**Calculated change in volume per atom, distance to the site's neighbours and density of states near the Fermi level of point defects in crystals that contain phosphorus**

In the following table I have gathered the change in volume per atom, distance to the site's neighbours and density of states near the Fermi level of 8 point defects in crystals that contain phosphorus, which were obtained from GFN1-xTB calculations carried out in tblite.

```
crystal   crystal structure                      defect  change in volume (%)  mean distance to neighbours (Å)  DOS within 0.4 eV of the Fermi level (states/eV per atom)
B6AsP2N3                 Cm  Ge-doped, cell of 24 atoms                   2.0                            1.991                                                       0.06
B7PN6                 I-4m2                    7.14% Ge                   8.0                            1.979                                                       0.09
B2PN                   P3m1   S-doped, cell of 48 atoms                   0.6                            1.968                                                       0.06
B7P3N4                  R3m                     8.33% C                  -0.1                            1.665                                                       0.04
B3PN2                  P3m1   C-doped, cell of 24 atoms                  -0.5                            1.637                                                       0.05
B5PN4                   R3m                       25% C                   1.4                            1.624                                                       0.10
B4AsPN2                  P1                       25% C                   0.7                            1.537                                                       0.09
B4PN3                    Cm   C-doped, cell of 40 atoms                   2.4                            1.488                                                       0.10
```

Crystals with a higher density of states near the Fermi level tend to have a larger change in volume per atom as well, although this is a general tendency and not a strict rule. One exception can be seen when comparing B5PN4 with 25% C with B7PN6 with 7.14% Ge. Although B5PN4 with 25% C has the higher density of states near the Fermi level (0.10 states/eV per atom against 0.09 states/eV per atom), its change in volume per atom of 1.4 % is smaller than that of B7PN6 with 7.14% Ge, which is 8.0 %.